For 13 crystals of space group R3m we have calculated the minimum optical phonon frequency, elastic constant C11, mean nearest-neighbour distance and shear modulus with PET-OMAD-S, using UPET, and the results are collected in the following table.

| crystal | min. optical phonon at Γ (cm⁻¹) | C11 (GPa) | mean nearest-neighbour distance (Å) | shear modulus (GPa) |
|---|---|---|---|---|
| MgCd3Te2S2 | 25 | 69.62 | 2.60 | 14 |
| Zn3Be2TeS4 | 47 | 125.33 | 2.25 | 37 |
| RbBrO3 | 72 | 42.21 | 1.95 | 12 |
| PtSn3SeS7 | 55 | 63.36 | 2.47 | 23 |
| ZrTi2Ta2Si5 | 81 | 198.10 | 2.54 | 46 |
| Ga2In3N5 | 55 | 237.53 | 2.03 | 63 |
| Mg2Cd2HgTe5 | 14 | 56.52 | 2.80 | 11 |
| Nb3WMo3 | 38 | 292.90 | 2.68 | 33 |
| B5Sb2P3 | 70 | 271.52 | 2.00 | 95 |
| TiRuCN | 165 | 500.54 | 2.03 | 78 |
| Ta4B3 | 75 | 369.92 | 2.24 | 72 |
| HfNbSiC | 131 | 257.37 | 2.34 | 57 |
| In5As4P | 31 | 96.55 | 2.61 | 26 |

The table suggests that the elastic constant C11 generally follows the shear modulus: crystals whose shear modulus is higher mostly have an elastic constant C11 that is higher too. Ga2In3N5 is one case that doesn't fit. Its shear modulus of 63 GPa is higher than the 33 GPa of Nb3WMo3. Its elastic constant C11 of 237.53 GPa is lower than the 292.90 GPa of Nb3WMo3. For the 3 crystals that contain tellurium, the mean elastic constant C11 is 83.82 GPa, and for all the others it is 233.00 GPa. The elastic constant C11 ranges from 42.21 GPa for RbBrO3 up to 500.54 GPa for TiRuCN.